Table of maximum atomic spin moment and maximum gap near the Fermi level for zinc vacancies in crystals that contain oxygen

Calculated with PBE in SIESTA, the maximum atomic spin moment and maximum gap near the Fermi level of 10 zinc vacancies in crystals that contain oxygen are set out below. Before these calculations, the crystal structures were relaxed with PBEsol.

| crystal | crystal structure | defect | max. spin moment of an atom (μB) | max. gap near the Fermi level (eV) |
|---|---|---|---|---|
| Sc3Zn2InO8 | Cm | Zn vacancy (site 1 of 2), cell of 27 atoms | 0.6 | 2.514 |
| ScZnGaO4 | R3m | Zn vacancy, cell of 27 atoms | 0.5 | 2.613 |
| Zn3BeO4 | I-42m | Zn vacancy (site 1 of 2), cell of 31 atoms | 0.4 | 1.394 |
| ZnIn2O4 | spinel | Zn vacancy, cell of 27 atoms | 0.4 | 1.462 |
| MgZnO2 | Cmmm | Zn vacancy, cell of 31 atoms | 0.4 | 2.217 |
| MgZn4O5 | I-4 | Zn vacancy, cell of 29 atoms | 0.3 | 1.599 |
| LiNbZnO4 | P4_122 | Zn vacancy, cell of 27 atoms | 0.3 | 3.372 |
| MgZn3O4 | Pm | Zn vacancy (site 2 of 3), cell of 31 atoms | 0.3 | 1.708 |
| ZnSnO3 | R32 | Zn vacancy, cell of 39 atoms | 0.3 | 1.268 |
| Mg3Zn2O5 | R-3m | Zn vacancy, cell of 39 atoms | 0.2 | 3.068 |

The values of maximum gap near the Fermi level span the interval between the Zn vacancy in ZnSnO3, with 1.268 eV, and the Zn vacancy in LiNbZnO4, with 3.372 eV. Within this set of crystals, the maximum atomic spin moment cannot be read off from the maximum gap near the Fermi level.